I calculated the outward shift of the neighbours, maximum shift of a host atom and defect formation energy of 11 point defects in crystals that contain zinc with PET-OMAD-S+D3(BJ), using UPET 0.3.1, and the values are collected in the table below.

```
crystal     crystal structure                                                                                          defect  mean outward shift of neighbours (Å)  max. shift of a host atom (Å)  defect formation energy (eV)
ZnCd3HgSe5                 Cm                                                      Cd vacancy (site 2 of 4), cell of 39 atoms                                  −0.4                          0.503                           2.6
Zn3CdSe2S2                 Cm  S vacancy (next to 3 Cd and 1 Zn), +2.4% biaxial strain in the (11-20) plane, cell of 31 atoms                                  −0.2                          0.521                           2.9
Zn5Te2S3                   C2                                                      Zn vacancy (site 3 of 3), cell of 39 atoms                                  −0.2                          0.430                           2.3
HgZnTe2                   R3m                                                             Te-on-Zn antisite, cell of 28 atoms                                   0.2                          0.428                           2.2
Zn2CdSe3               P6_3mc                                                                    Cd vacancy, cell of 47 atoms                                  −0.3                          0.368                           2.3
Zn3SeS2                    Cm                   S-on-Se antisite, +1.2% biaxial strain in the (11-20) plane, cell of 24 atoms                                  −0.1                          0.100                          −0.4
ZnCdSeS                  P3m1                      S-on-Se antisite, +1% biaxial strain in the (0001) plane, cell of 36 atoms                                  −0.1                          0.092                          −0.3
Zn2SeS                   P3m1                                             Zn vacancy (next to 1 S and 3 Se), cell of 35 atoms                                  −0.2                          0.241                           3.2
Zn3Te2S                  P3m1                                                      Te vacancy (site 3 of 4), cell of 35 atoms                                  −0.5                          0.759                           2.7
MgZnHgTe3                P3m1                                                             Hg-on-Zn antisite, cell of 24 atoms                                   0.1                          0.295                           0.4
Zn4TeSe2S                  Pm                                               Te-on-Se antisite (site 1 of 2), cell of 32 atoms                                   0.1                          0.149                           0.6
```

There is a loose tendency for crystals with a larger maximum shift of a host atom to have a higher defect formation energy too. Compare the Zn vacancy in Zn5Te2S3 with the Zn vacancy in Zn2SeS. The maximum shift of a host atom of the Zn vacancy in Zn5Te2S3 is 0.430 Å, that of the Zn vacancy in Zn2SeS 0.241 Å, but the defect formation energy of the Zn vacancy in Zn5Te2S3, 2.3 eV, is lower than that of the Zn vacancy in Zn2SeS, 3.2 eV. These are neutral defects, with energies referred to the pure elements for the atoms added or removed.